**A table of volume per atom, band gap and formation energy for crystals that contain phosphorus**

The table below lists volume per atom, band gap and formation energy for 6 crystals that contain phosphorus. All values were calculated with PBEsol in VASP 6.6.1.

| crystal | structure | volume per atom (Å³) | band gap (eV) | formation energy (eV/atom) |
|---|---|---|---|---|
| Al2Sb5As5P2 | R3m | 29.03 | 0.000 | 0.087 |
| ZrRuP | Pnma | 14.97 | 0.000 | −1.213 |
| Mo2As3P | Cm | 15.97 | 0.000 | −0.385 |
| Ra2SrP2O8 | R-3m | 14.68 | 5.168 | −2.940 |
| Al5InAs3P3 | P1 | 22.39 | 1.361 | −0.448 |
| AlPO4 | P-42_1m | 8.07 | 3.699 | −2.341 |

The mean band gap comes to 0.454 eV across the 3 crystals that contain arsenic, and to 2.956 eV across the others. The band gap and the formation energy broadly move in opposite directions: where the band gap is larger, the formation energy is mostly lower. For Al5InAs3P3 and ZrRuP the pattern is reversed: Al5InAs3P3 leads in band gap (1.361 eV against 0.000 eV), yet its formation energy is higher (−0.448 eV/atom against −1.213 eV/atom).

The band gaps here, from PBEsol, are likely smaller than measured values.